Calculations with PBE, run in VASP 6.6.1, gave the longitudinal speed of sound, density and lattice parameter a of 6 crystals of space group P-3m1 that contain ruthenium, which are listed in the table.

| crystal | longitudinal speed of sound (km/s) | density (g/cm³) | a (Å) |
|---|---|---|---|
| Al3Rh2Ru | 6.70 | 7.97 | 4.24 |
| ScAl2Ru3 | 6.08 | 7.64 | 4.36 |
| Ru2W | 5.27 | 14.33 | 4.37 |
| Sc2AlRu3 | 5.69 | 7.48 | 4.46 |
| Sc3CuRu2 | 5.45 | 6.63 | 4.56 |
| Sc3Cu2Ru | 5.26 | 5.89 | 4.58 |

The longitudinal speed of sound ranged from 5.26 km/s for Sc3Cu2Ru to 6.70 km/s for Al3Rh2Ru, so these two crystals had the lowest and the highest longitudinal speed of sound in the set. Crystals with a larger lattice parameter a mostly had a lower longitudinal speed of sound. Sc2AlRu3 did not follow this tendency. Its lattice parameter a was larger than that of Ru2W (4.46 Å against 4.37 Å), yet its longitudinal speed of sound was higher, at 5.69 km/s against 5.27 km/s. Among the crystals in the table, 3 contain aluminium. Their mean longitudinal speed of sound came to 6.16 km/s, while the remaining crystals averaged 5.33 km/s.